### Table of minimum direct gaps for crystals that contain sulfur

For this part of the report, 13 crystals that contain sulfur were calculated with G0W0@PBE in VASP, and their minimum direct gaps are given in the table. Before these calculations, all structures had been relaxed with r2SCAN. The column with the mean atomic mass was added from the formulas and was not an output of the calculations.

```
crystal            mean atomic mass (u)  minimum direct gap (eV)
AlInHgTe2S2 (C2)                  94.53                      1.5
Ge5Te4S (Cm)                      90.56                      0.9
YAgTeS (Pmm2)                     89.11                      1.3
Zn2Hg2SeS3 (P3m1)                 88.39                      0.7
Ge2TeS (Cm)                       76.23                      0.8
CdS (zinc blende)                 72.23                      1.9
CdS (wurtzite)                    72.23                      2.0
CaAlInTe2S2 (C2)                  71.60                      3.4
MgZn2Se2S (P3m1)                  57.51                      2.7
Mg3CdTeS3 (P3m1)                  51.14                      2.2
Mg2ZnCdSeS3 (Cm)                  50.19                      3.2
Na2SrGeS4 (I-42m)                 41.81                      4.3
Sc2BeP2S (P-6m2)                  32.16                      2.0
```

- Crystals with a higher mean atomic mass tended to have a smaller minimum direct gap.
- The trend was broken by CaAlInTe2S2 and Sc2BeP2S: although the mean atomic mass of CaAlInTe2S2 (71.60 u) was higher than that of Sc2BeP2S (32.16 u), its minimum direct gap (3.4 eV) was larger than that of Sc2BeP2S (2.0 eV).
- Of all the crystals in the table, Na2SrGeS4 had the largest minimum direct gap (4.3 eV), and Zn2Hg2SeS3 had the smallest minimum direct gap (0.7 eV).
- CdS (zinc blende) (72.23 u) and CaAlInTe2S2 (71.60 u) were nearly matched in mean atomic mass, but not in minimum direct gap, where CdS (zinc blende) had 1.9 eV and CaAlInTe2S2 had 3.4 eV.